### Outward shift of the neighbours, density of states near the Fermi level, maximum shift of a host atom and defect formation energy of point defects in crystals that contain zinc

The outward shift of the neighbours, density of states near the Fermi level, maximum shift of a host atom and defect formation energy given below for 7 point defects in crystals that contain zinc were obtained from PBE calculations performed with VASP.

```
crystal   crystal structure                                                                        defect  mean outward shift of neighbours (Å)  DOS within 0.4 eV of the Fermi level (states/eV per atom)  max. shift of a host atom (Å)  defect formation energy (eV)
ZnPd2                  Pnma                             Zn-on-Pd antisite (site 1 of 2), cell of 24 atoms                                −0.013                                                      0.354                           0.15                          1.50
ZnNi                 P4/mmm                                           Zn-on-Ni antisite, cell of 32 atoms                                 0.028                                                      0.403                           0.06                          1.12
MnZn3                P4/mmm                                    Zn vacancy (site 2 of 2), cell of 31 atoms                                −0.039                                                      0.491                           0.10                          1.01
ZnAl6                  R-3m                                    Al vacancy (site 2 of 3), cell of 27 atoms                                −0.034                                                      0.403                           0.07                          0.83
ZnSnAsP                 R3m                                            Zn-on-P antisite, cell of 28 atoms                                 0.063                                                      0.175                           0.32                          0.75
ZnCo3Si5               P3m1                                           Co-on-Zn antisite, cell of 36 atoms                                −0.059                                                      0.509                           0.14                         −0.12
ZnAl4Pd                I222  Pd-on-Zn antisite, −1.2% biaxial strain in the (100) plane, cell of 24 atoms                                −0.030                                                      0.353                           0.11                         −1.55
```

The outward shift of the neighbours ranges from −0.059 Å for the Co-on-Zn antisite in ZnCo3Si5 to 0.063 Å for the Zn-on-P antisite in ZnSnAsP. Crystals with a larger outward shift of the neighbours generally have a lower density of states near the Fermi level, although the trend is not without exceptions. A comparison of the Zn-on-Ni antisite in ZnNi and the Pd-on-Zn antisite in ZnAl4Pd runs against this tendency. The Zn-on-Ni antisite in ZnNi has the larger outward shift of the neighbours of the two (0.028 Å against −0.030 Å), while its density of states near the Fermi level (0.403 states/eV per atom) is higher than that of the Pd-on-Zn antisite in ZnAl4Pd (0.353 states/eV per atom).